**Crystals that contain tin and their densities of states near the Fermi level**

We calculated the densities of states near the Fermi level of 8 crystals that contain tin with r2SCAN+D3(BJ), using VASP 6.6.1, and the results are collected in the table. The geometry of each crystal comes from an earlier relaxation with PBE. The column for mean atomic mass is determined by the formula alone, not by the calculations.

```
crystal             DOS within 0.2 eV of the Fermi level (states/eV per atom)  mean atomic mass (u)
In2CdSnO6 (P-6m2)                                                        0.10                  55.7
BaLaSn2O6 (R32)                                                          0.10                  61.0
CaLaSn2O6 (R32)                                                          0.11                  51.2
Ge3SnPb2 (I-4m2)                                                         0.12                 125.2
LaSn2PbO6 (R32)                                                          0.14                  68.0
Cu3Sn (P6_3/mmc)                                                         0.25                  77.3
CuAg2Sn (Pmm2)                                                           0.26                  99.5
CeSn3 (Cu3Au type)                                                       1.30                 124.1
```

- There is a tendency here: where the density of states near the Fermi level is higher, the mean atomic mass is mostly higher as well.
- Cu3Sn does not fit this tendency: its density of states near the Fermi level is higher than that of Ge3SnPb2 (0.25 states/eV per atom against 0.12 states/eV per atom), yet its mean atomic mass is lower (77.3 u against 125.2 u).
- Grouping by whether they contain oxygen, we find a mean density of states near the Fermi level of 0.11 states/eV per atom for the 4 that do and 0.48 states/eV per atom for those that do not.